Crystals of three elements: minimum optical phonon frequency, bulk modulus and mean nearest-neighbour distance

Below are calculated minimum optical phonon frequency, bulk modulus and mean nearest-neighbour distance for 9 crystals of three elements. Method: PET-OMat-S, program: UPET 0.3.1.

```
crystal,structure,min. optical phonon at Γ (cm⁻¹),bulk modulus (GPa),mean nearest-neighbour distance (Å)
WMoSi4,Cmmm,182.25,209,2.607
Ti2CoCu,Pm,107.61,141,2.549
NbWB4,P-6m2,101.98,290,1.951
CoCuPt,P3m1,88.43,186,2.562
FeCo2Pt3,C2/m,84.10,143,2.663
GaCuS2,P4/mmm,51.15,86,2.494
Mn4GeTe5,R-3m,35.39,44,2.907
CuAuI2,R3m,19.42,35,2.663
BePbS2,P4/mmm,-364.78,62,2.742
```

Of all the crystals here, CuAuI2 has the lowest bulk modulus, 35 GPa, and NbWB4 the highest, 290 GPa. On the whole, minimum optical phonon frequency goes up with bulk modulus: where the bulk modulus is higher, the minimum optical phonon frequency tends to be higher too. Compare CoCuPt and Ti2CoCu: CoCuPt has a bulk modulus of 186 GPa and Ti2CoCu one of 141 GPa, so CoCuPt has the higher bulk modulus. Its minimum optical phonon frequency is lower, though: 88.43 cm⁻¹ for CoCuPt, 107.61 cm⁻¹ for Ti2CoCu. Heads-up on the table: negative phonon frequencies here mean imaginary ones. A structure that has them is not stable in this form.